Elastic constant C33, Young's modulus and bulk modulus across crystals of space group R3

Elastic constant C33, Young's modulus and bulk modulus, calculated with PBE in the unnamed code, for 14 crystals of space group R3. Values are below.

```
crystal         C33 (GPa)  Young's modulus (GPa)  bulk modulus (GPa)
Mg2SiGeO6           300.6                    259               174.8
Mg2TiSiO6           282.0                    241               173.5
Mg2HfSiO6           225.0                    222               152.2
LuAl2GaO6           280.1                    222               183.0
Mg2ZrSiO6           213.8                    219               149.7
Na3LiNb2Sb2O12      233.1                    206               128.3
MgZnGe2O6           247.0                    190               158.5
Y2ScAlO6            199.1                    185               158.3
LaSc2GaO6           205.8                    167               147.9
Ge3Sn3N8            265.4                    152               122.0
LaScAlBiO6          165.7                    126               141.3
AlGaIn2S6           129.0                     79                78.9
Ge3Sn3P8            105.5                     54                43.6
Ge3Sn3As8            77.9                     39                35.5
```

Mg2SiGeO6 has the highest elastic constant C33 in the table, 300.6 GPa. Ge3Sn3As8 has the lowest, 77.9 GPa. Most crystals here follow one pattern. The higher the Young's modulus, the higher the elastic constant C33. A few break it. Compare Mg2ZrSiO6 and Ge3Sn3N8. Mg2ZrSiO6 has the higher Young's modulus, 219 GPa against 152 GPa. But its elastic constant C33 is lower, 213.8 GPa against 265.4 GPa. One element changes down a group: Ge3Sn3N8 265.4 GPa, Ge3Sn3P8 105.5 GPa, Ge3Sn3As8 77.9 GPa. Elastic constant C33 falls at each step. Mean elastic constant C33 for the 10 crystals that contain oxygen: 235.2 GPa. For the rest: 144.4 GPa.